Runs in CP2K with PBE+D3 gave the effective electron mass and band gap of the 13 crystals that contain germanium listed in the table. Structures used here came from an earlier relaxation with PBE. Band gaps from PBE+D3 are usually smaller than measured ones.

```
crystal     structure  electron mass (mₑ)  band gap (eV)
SiGeSn2O8         I-4                0.19            1.3
SiGe3Sn2N8         C2                0.18            1.2
Si3Ge3N8         Imm2                0.37            2.1
Ge2N2O         Cmc2_1                0.32            2.7
Ge3Sn3N8           R3                0.14            0.5
Si3GeSn2N8         Pm                0.32            1.9
Li4SiGeS6          Cm                0.90            2.3
Ge2SnN4        P2_1/m                0.17            1.0
Zn2GeSnN4          Pc                0.11            0.8
GeO2           P6_222                0.38            3.0
SiGeSn2O8          P3                0.51            2.6
Ge2SiN4           R3m                0.37            1.9
SiGeN2O            Cm                0.46            3.4
```

Of the crystals in the table, SiGeN2O had the largest band gap (3.4 eV) and Ge3Sn3N8 the smallest band gap (0.5 eV). A larger band gap tended to go with a larger effective electron mass in this table.

Against this tendency, the effective electron mass of GeO2 (0.38 mₑ) was smaller than that of Li4SiGeS6 (0.90 mₑ), even though GeO2 had the larger band gap (3.0 eV against 2.3 eV). Ge2N2O and Si3Ge3N8 also went against the trend. Ge2N2O had the larger band gap of the two (2.7 eV against 2.1 eV), but its effective electron mass was smaller, at 0.32 mₑ against 0.37 mₑ for Si3Ge3N8. Averaged over the 7 crystals that contain tin, the band gap was 1.3 eV, against 2.6 eV for the rest.